# Outward shift of the neighbours and defect formation energy for a set of copper vacancies

Below you will find 15 copper vacancies with their outward shift of the neighbours and defect formation energy, all of them computed with PET-MAD-S 1.6 in UPET.

\begin{tabular}{lrrrr}
\hline
crystal & crystal structure & defect & mean outward shift of neighbours (Å) & defect formation energy (eV) \\
\hline
Cu6SeS5 & P3m1 & Cu vacancy (site 1 of 6), cell of 35 atoms & 0.06 & 1.04 \\
AlNiCu & I4mm & Cu vacancy, cell of 26 atoms & -0.02 & 1.07 \\
LiCu3 & I4/mmm & Cu vacancy (site 1 of 2), −0.5\% biaxial strain in the (110) plane, cell of 31 atoms & -0.02 & 1.16 \\
Zr2CuSe4 & spinel & Cu vacancy, cell of 27 atoms & -0.02 & -0.60 \\
Cu6PtRh & P-6m2 & Cu vacancy (site 2 of 2), cell of 23 atoms & -0.02 & 1.27 \\
CuAu6 & R-3m & Cu vacancy, cell of 27 atoms & -0.02 & 0.59 \\
Cu8Sb3As & P4mm & Cu vacancy (site 3 of 6), cell of 23 atoms & -0.03 & 0.14 \\
Cu2ZnSnS4 & I-4 & Cu vacancy (site 1 of 2), cell of 31 atoms & -0.03 & 0.68 \\
Al6Cu5Ir & Pmmm & Cu vacancy (next to 8 Al and 6 Cu), cell of 23 atoms & -0.04 & 0.21 \\
TiCu & P4/nmm & Cu vacancy, −1.5\% biaxial strain in the (001) plane, cell of 31 atoms & -0.04 & 1.08 \\
MgCu2 & cubic Laves & Cu vacancy, cell of 23 atoms & -0.04 & 1.23 \\
CuI & zinc blende & Cu vacancy, cell of 31 atoms & -0.04 & -0.60 \\
Al5Cu4Ag & C2/m & Cu vacancy (11-fold site), cell of 29 atoms & -0.05 & 1.06 \\
AlGaCu & half-Heusler & Cu vacancy, cell of 23 atoms & -0.06 & 1.23 \\
SrCu2Sb2 & P4/nmm & Cu vacancy (5-fold site), cell of 29 atoms & -0.09 & 0.00 \\
\hline
\end{tabular}

Knowing the outward shift of the neighbours of one of these crystals doesn't tell you much about its defect formation energy. The energies refer to neutral defects, with the pure elements as the source and sink for atoms.